For 7 sheets that contain sulfur, the ionisation energy, minimum direct gap and electron affinity were calculated with rVV10 in VASP 6.6.1 and are given below.

| crystal | form | ionisation energy (eV) | minimum direct gap (eV) | electron affinity (eV) |
|---|---|---|---|---|
| In2SiS3 | single layer | 5.2 | 2.252 | 2.98 |
| SnS | 2 layers | 4.7 | 1.460 | 3.49 |
| GeS | 2 layers | 5.1 | 1.564 | 3.56 |
| As2Te2S | parallel, Te over As | 5.1 | 0.896 | 4.38 |
| TiS3 | single layer | 5.5 | 0.342 | 5.20 |
| Hf2SeS3 | 2 layers | 6.1 | 0.954 | 5.23 |
| SiS2 | 3 layers | 6.6 | 1.842 | 5.26 |

Across the table, ionisation energy and electron affinity largely rise together. In2SiS3 and GeS do not follow this: In2SiS3 has the higher ionisation energy (5.2 eV against 5.1 eV), but its electron affinity is smaller (2.98 eV against 3.56 eV). The ionisation energy ranges from 4.7 eV for SnS to 6.6 eV for SiS2.